## Calculated density and volume per atom for crystals of three elements

We ran PBE calculations in the unnamed code on 10 crystals of three elements, and the table shows the resulting density and volume per atom. The mean atomic mass is included for reference and is fixed by the formula, not by any calculation.

| crystal | mean atomic mass (u) | density (g/cm³) | volume per atom (Å³) |
|---|---|---|---|
| In2Te2O (P4/nmm) | 100.2 | 6.26 | 26.6 |
| TiPdBr3 (P4mm) | 78.8 | 4.39 | 29.8 |
| ZnHgO2 (P4/mmm) | 74.5 | 9.31 | 13.3 |
| GaInP2 (Immm) | 61.6 | 3.84 | 26.7 |
| ScAsS (P4/mmm) | 50.6 | 3.46 | 24.3 |
| WB4C (F-43m) | 39.8 | 8.64 | 7.7 |
| Zr2Ti3C5 (I4/mmm) | 38.6 | 5.61 | 11.4 |
| ZrTi2C3 (P-3m1) | 37.2 | 5.54 | 11.2 |
| ZnBe4Se (P6/mmm) | 30.1 | 4.10 | 12.2 |
| Sc3AlN4 (P4/mmm) | 27.2 | 4.17 | 10.9 |

The volume per atom ranges from 7.7 Å³ for WB4C up to 29.8 Å³ for TiPdBr3. The volume per atom and the mean atomic mass broadly move together here, with a larger volume per atom typically paired with a higher mean atomic mass. One exception to this is ZnBe4Se, which has a larger volume per atom than WB4C (12.2 Å³ against 7.7 Å³), yet its mean atomic mass of 30.1 u is lower than the 39.8 u of WB4C. Taken as a group, the 3 crystals that contain carbon have a mean volume per atom of 10.1 Å³, the others one of 20.5 Å³. In2Te2O and GaInP2 match closely in volume per atom (26.6 Å³ versus 26.7 Å³) but are well apart in mean atomic mass, where In2Te2O has 100.2 u and GaInP2 has 61.6 u.